Effective electron mass and mean nearest-neighbour distance for crystals that contain selenium

Listed are 10 crystals that contain selenium with their effective electron mass and mean nearest-neighbour distance, all computed at the r2SCAN+D3(BJ) level in GPAW.

| crystal | structure | electron mass (mₑ) | mean nearest-neighbour distance (Å) |
|---|---|---|---|
| Ga2In2TeSe3 | P3m1 | 0.13 | 2.58 |
| Ga3InSe3S | P3m1 | 0.18 | 2.47 |
| Al3Ga5Se8 | P3m1 | 0.56 | 2.45 |
| GaInSeS | R3m | 0.16 | 2.49 |
| Ga2In2Se3S | Cm | 0.14 | 2.51 |
| Al2Ga6TeSe7 | P3m1 | 0.46 | 2.46 |
| HfSeS | P3m1 | 0.56 | 2.59 |
| In2TeSe | P-3m1 | 0.10 | 2.73 |
| Ga2SeS | R3m | 0.40 | 2.40 |
| Ga2In6Te3Se5 | Pm | 0.12 | 2.63 |

Crystals with a larger mean nearest-neighbour distance mostly have a smaller effective electron mass. The tendency fails for HfSeS compared with Ga3InSe3S: mean nearest-neighbour distance 2.59 Å against 2.47 Å, yet effective electron mass 0.56 mₑ against 0.18 mₑ, so its effective electron mass is larger despite its larger mean nearest-neighbour distance. For Ga3InSe3S the mean nearest-neighbour distance is 2.47 Å and the effective electron mass is 0.18 mₑ. For Al2Ga6TeSe7 they are 2.46 Å and 0.46 mₑ, so only the effective electron mass differs clearly.

Not all of these crystals need be makeable. Calculations of this kind do not decide that, and some exist only on paper.